# A table of crystals that contain arsenic with their density and mean nearest-neighbour distance

For 10 crystals that contain arsenic, the table gives the density and mean nearest-neighbour distance. These are calculated values, obtained with PET-OMat-S in UPET. We include the mean atomic mass for reference. It comes from the chemical formula, not from the calculations.

<table>
<tr><th>crystal</th><th>density (g/cm³)</th><th>mean nearest-neighbour distance (Å)</th><th>mean atomic mass (u)</th></tr>
<tr><td>Ga4SbAs2P (P1)</td><td>4.925</td><td>2.469</td><td>72.68</td></tr>
<tr><td>Al2BAs3 (P3m1)</td><td>3.928</td><td>2.286</td><td>48.26</td></tr>
<tr><td>Al4InSb2As3 (R3m)</td><td>4.196</td><td>2.564</td><td>69.10</td></tr>
<tr><td>Al2InAsP2 (Imm2)</td><td>3.620</td><td>2.432</td><td>50.94</td></tr>
<tr><td>In3As2N (P3m1)</td><td>5.671</td><td>2.434</td><td>84.72</td></tr>
<tr><td>Sr4Au4Bi2AsP (Imm2)</td><td>8.264</td><td>2.910</td><td>138.52</td></tr>
<tr><td>InB5As6 (Pm)</td><td>5.295</td><td>2.124</td><td>51.53</td></tr>
<tr><td>Ta2Nb2SbAs4P3 (Cm)</td><td>8.054</td><td>2.601</td><td>88.51</td></tr>
<tr><td>MgSiAsP (I2_12_12_1)</td><td>2.911</td><td>2.375</td><td>39.57</td></tr>
<tr><td>SbAs3 (Pm)</td><td>5.812</td><td>2.613</td><td>86.63</td></tr>
</table>

Of all the crystals in the table, Sr4Au4Bi2AsP has the largest mean nearest-neighbour distance, 2.910 Å, and InB5As6 the smallest, 2.124 Å. As a rule of thumb, a larger mean nearest-neighbour distance goes with a higher mean atomic mass in this table, with some exceptions. Al4InSb2As3 and In3As2N go against the tendency. Although the mean nearest-neighbour distance of Al4InSb2As3 is larger (2.564 Å versus 2.434 Å), its mean atomic mass is lower than that of In3As2N (69.10 u versus 84.72 u).